Here we compare 9 crystals of space group P3m1 that contain sulfur by their band gap and maximum zone-centre phonon frequency without LO shift. Every value comes from a PBEsol calculation in VASP 6.6.1.

| crystal | band gap (eV) | max. phonon at Γ, no LO shift (cm⁻¹) |
|---|---|---|
| Mg2Zn2Se3S | 1.78 | 338.5 |
| MgZn2Cd3S6 | 1.37 | 385.3 |
| CdS | 1.02 | 296.8 |
| MgPbSeS | 0.98 | 320.9 |
| MnCdS2 | 0.41 | 303.3 |
| InAuS2 | 0.00 | 291.1 |
| CuHgTeS | 0.00 | 301.0 |
| Hg4TeSeS2 | 0.00 | 255.5 |
| Cd4TeSeS2 | 0.00 | 284.9 |

Split the table in two: 3 crystals contain magnesium and average a band gap of 1.38 eV, and the remaining ones average 0.24 eV. Where the band gap is larger, the maximum zone-centre phonon frequency without LO shift tends to be higher too. Compare CdS with MnCdS2. The band gap is larger for CdS, 1.02 eV against 0.41 eV, and still the maximum zone-centre phonon frequency without LO shift of CdS is lower: 296.8 cm⁻¹ against 303.3 cm⁻¹. With PBEsol, band gaps typically turn out smaller than those found by measurement.